**Maximum atomic spin moment and maximum gap near the Fermi level for a set of point defects in crystals that contain zirconium**

For 8 point defects in crystals that contain zirconium, the maximum atomic spin moment and maximum gap near the Fermi level were calculated with PBEsol, using GPAW, and the results are collected in the following table.

| crystal | crystal structure | defect | max. spin moment of an atom (μB) | max. gap near the Fermi level (eV) |
|---|---|---|---|---|
| ZrTiO4 | Pnc2 | Ti vacancy, cell of 23 atoms | 0.392 | 2.333 |
| ZrMnO3 | R3c | Zr-on-Mn antisite, cell of 40 atoms | 4.157 | 0.979 |
| ZrO2 | P4_2/nmc | Zr vacancy, −1.2% biaxial strain in the (001) plane, cell of 23 atoms | 0.399 | 3.210 |
| ZrHfGe2O8 | I-4 | Ge vacancy (site 1 of 2), cell of 23 atoms | 0.428 | 3.296 |
| ZrHfO4 | C2/m | Zr vacancy, cell of 35 atoms | 0.391 | 3.441 |
| ZrTi3O8 | Cm | Ti vacancy (site 3 of 3), cell of 35 atoms | 0.404 | 1.442 |
| Zr3HfO8 | Amm2 | La-doped, cell of 24 atoms | 0.072 | 3.994 |
| Zr2HfTiO8 | P-42m | V-doped, cell of 24 atoms | 0.940 | 1.731 |

Crystals with a larger maximum gap near the Fermi level tend, on the whole, to have a smaller maximum atomic spin moment. One departure concerns the Ge vacancy in ZrHfGe2O8 and the Ti vacancy in ZrTiO4. With a maximum gap near the Fermi level of 3.296 eV, the Ge vacancy in ZrHfGe2O8 exceeds the Ti vacancy in ZrTiO4 (2.333 eV), while its maximum atomic spin moment, at 0.428 μB, is larger than that of the Ti vacancy in ZrTiO4, at 0.392 μB.

Of the crystals in the table, 3 contain titanium. Their mean maximum gap near the Fermi level is 1.835 eV, while that of the remaining crystals is 2.984 eV. Within this set, the largest maximum gap near the Fermi level belongs to La-doped Zr3HfO8 (3.994 eV), while the smallest maximum gap near the Fermi level is found for the Zr-on-Mn antisite in ZrMnO3 (0.979 eV).